The table covers 6 crystals of space group P4mm. Its columns give the band gap and effective electron mass, computed with WC in Quantum ESPRESSO. The geometries come from an earlier relaxation with PBEsol. Bear in mind that the mean atomic mass is not a computed value. The formula fixes it.

```
crystal    band gap (eV)  mean atomic mass (u)  electron mass (mₑ)
BaHfS3               0.5                  82.4                 0.2
Ba2TiPbO6            1.1                  62.6                 0.4
BaSrTi2O6            1.8                  41.7                 0.6
TiPbTeO2             0.4                  82.9                 0.6
K2Ag2TeSe            0.5                  83.4                 0.1
Ba2ZrTiO6            2.5                  51.0                 0.6
```

Ba2ZrTiO6 has the largest band gap in the table, at 2.5 eV. TiPbTeO2 has the smallest band gap, at 0.4 eV. Compare the mean atomic mass with the band gap. In most cases the crystal whose mean atomic mass is higher has the smaller band gap. Compare K2Ag2TeSe and TiPbTeO2. K2Ag2TeSe has the higher mean atomic mass, 83.4 u against 82.9 u. But its band gap, 0.5 eV, is larger than the 0.4 eV of TiPbTeO2.